# Crystals that contain hafnium: volume per atom and formation energy

Listed below are 11 crystals that contain hafnium together with their volume per atom and formation energy, as calculated in VASP at the PBEsol level.

| crystal | structure | volume per atom (Å³) | formation energy (eV/atom) |
|---|---|---|---|
| NaHf2FeO6 | Amm2 | 13.4 | −2.505 |
| Hf5TiN6 | C2/m | 11.0 | −1.967 |
| HfTa4W2C7 | R3m | 10.9 | −0.496 |
| Hf2TaNbN4 | P3m1 | 10.9 | −1.605 |
| Zr2HfTaO8 | C222 | 13.8 | −3.288 |
| Hf3Ti3Al6C10 | P-3m1 | 11.1 | −0.571 |
| Ba2Sc4ZrHfO12 | Pm | 12.5 | −3.395 |
| Hf3Si3N8 | R-3m | 10.7 | −1.202 |
| Hf2TiNb4N7 | Imm2 | 10.6 | −1.548 |
| ZrHf3Se8 | Cmmm | 22.4 | −0.990 |
| ZrHfV4 | F-43m | 15.8 | 0.033 |

Knowing the formation energy of a crystal here tells us little about its volume per atom. For the volume per atom, the extremes are ZrHf3Se8 (22.4 Å³) and Hf2TiNb4N7 (10.6 Å³), the former being the largest and the latter the smallest. If we separate out the 4 crystals that contain zirconium, their mean volume per atom comes to 16.1 Å³, compared with 11.2 Å³ for the rest.